The table lists the band gaps of 6 crystals that contain gallium, calculated with HLE17 in VASP. Structures were not relaxed with the method used here but earlier, with PBEsol. The mean atomic mass is not a result of the calculations. It follows directly from the formula.

| crystal | structure | mean atomic mass (u) | band gap (eV) |
|---|---|---|---|
| GaAs | NiAs type | 72.3 | 0.00 |
| Mn3Ga4 | Immm | 63.4 | 0.00 |
| GaAgSe2 | Cm | 83.9 | 0.00 |
| GaAs | zinc blende | 72.3 | 0.59 |
| Ga3P2N | Imm2 | 47.5 | 0.76 |
| GaAgSe2 | I-42d | 83.9 | 1.13 |

The mean atomic mass and the band gap show no clear relation in this table.